**A look at band gaps in crystals that contain sulfur**

Calculations with rev-vdW-DF2, run in VASP 6.6.1, supplied the band gaps of the 9 crystals that contain sulfur collected in the table below. The geometry of each crystal came from an earlier relaxation with r2SCAN+D3(BJ), a method other than the one used for the values here. Unlike the other columns, the mean atomic mass needs no calculation of this kind, since it comes straight from the formula.

| crystal | structure | mean atomic mass (u) | band gap (eV) |
|---|---|---|---|
| Hf2TiWSe3S5 | Pm | 82.16 | 0.00 |
| Mo4Se7S | R3m | 80.72 | 0.83 |
| ZrHf2WSe3S5 | Pm | 85.77 | 0.00 |
| W3MoSeS7 | P3m1 | 79.24 | 0.79 |
| WMoS4 | P-6m2 | 68.01 | 0.90 |
| HfPtS4 | C2/m | 83.64 | 0.52 |
| ZrHfS4 | C2/m | 66.33 | 0.89 |
| TaNbW2Se6S2 | Pm | 98.29 | 0.00 |
| SnSeS | Cm | 76.58 | 0.71 |

In most cases, the crystals with the higher mean atomic mass turn out to be the ones with the smaller band gap. The comparison between Mo4Se7S and SnSeS breaks the pattern. The mean atomic mass is 80.72 u for Mo4Se7S and 76.58 u for SnSeS, but the band gap of Mo4Se7S, 0.83 eV, is larger than the 0.71 eV found for SnSeS. A mean band gap of 0.84 eV for the 3 crystals that contain molybdenum stands against 0.35 eV for all the others.